Films with (110) faces: calculated net spin moment per atom, density of states near the Fermi level and work function

For 8 films with (110) faces, the net spin moment per atom, density of states near the Fermi level and work function were calculated with GPAW 26.7.0 at the LDA level. The results are given in the table. The geometries used were obtained from a preceding relaxation with PBEsol.

```
crystal,crystal structure,film,net moment per atom (μB),DOS within 0.2 eV of the Fermi level (states/eV per atom),work function (eV)
AlCo2Pt(110),–,"8 Å, Pt at the surface",0.555,1.27,5.576
FeCo2Pt(110),–,"8 Å, Pt at the surface",1.602,1.23,5.561
Co(110),fcc,8.6 Å,1.650,1.16,3.935
FePt(110),P4/mmm,5.7 Å,1.709,1.06,5.387
TiMnFe2Sb2(110),–,"8 Å, Mn at the surface",0.394,0.96,4.640
VPtSi(110),half-Heusler,10.2 Å,0.145,0.84,4.878
Fe2CoPd(110),P4/mmm,5.7 Å,1.951,0.76,5.071
MnAu4(110),I4/m,4.6 Å,0.851,0.32,5.030
```

The largest net spin moment per atom in the table is found for Fe2CoPd(110) (1.951 μB), and the smallest for VPtSi(110) (0.145 μB). From the values obtained, no clear connection between the work function and the net spin moment per atom is found. The 4 crystals that contain cobalt have a mean net spin moment per atom of 1.440 μB, while the mean for the others is 0.775 μB.